Each row of the table below is one of 11 crystals of space group P-3m1. The columns give the shear modulus, basal-plane thermal expansion coefficient at 300 K and mean nearest-neighbour distance, which we calculated with PBEsol in VASP 6.6.1.

```
crystal   shear modulus (GPa)  basal-plane thermal expansion coefficient at 300 K (×10⁻⁶/K)  mean nearest-neighbour distance (Å)
TiTaN2                  215.6                                                          8.73                                2.164
Al2GaN3                 193.3                                                          8.03                                2.042
ZrHf2C3                 182.2                                                          5.36                                2.309
ScIn2N3                 109.9                                                          9.37                                2.284
TiAl                     63.0                                                          8.83                                2.772
NiCuSb2                  44.2                                                         12.19                                2.564
Bi2SO2                   44.1                                                         16.95                                2.458
CuPtSb2                  33.9                                                         15.09                                2.668
Mg3As2                   25.9                                                         14.97                                2.665
CdPb2Se3                 23.9                                                         16.00                                2.939
K2PtC2                   19.9                                                         34.71                                2.100
```

Next we compared the basal-plane thermal expansion coefficient at 300 K with the shear modulus. Crystals with a larger basal-plane thermal expansion coefficient at 300 K mostly had a lower shear modulus, though not in every case. The trend did not hold for every pair. TiTaN2 had the larger basal-plane thermal expansion coefficient at 300 K (8.73 ×10⁻⁶/K against 5.36 ×10⁻⁶/K), yet its shear modulus (215.6 GPa) was higher than that of ZrHf2C3 (182.2 GPa). A second case that broke the pattern involved Bi2SO2 and Mg3As2. For Bi2SO2 we obtained a basal-plane thermal expansion coefficient at 300 K of 16.95 ×10⁻⁶/K and a shear modulus of 44.1 GPa, and for Mg3As2 a basal-plane thermal expansion coefficient at 300 K of 14.97 ×10⁻⁶/K and a shear modulus of 25.9 GPa. So Bi2SO2 had the larger basal-plane thermal expansion coefficient at 300 K, but its shear modulus was higher. Averaged over the 3 crystals that contain nitrogen, the shear modulus was 172.9 GPa. Averaged over the others, it was 54.6 GPa. Two crystals with nearly equal basal-plane thermal expansion coefficient at 300 K were TiTaN2 and TiAl (8.73 ×10⁻⁶/K and 8.83 ×10⁻⁶/K). Even so, the shear modulus of TiTaN2 was 215.6 GPa and that of TiAl was 63.0 GPa.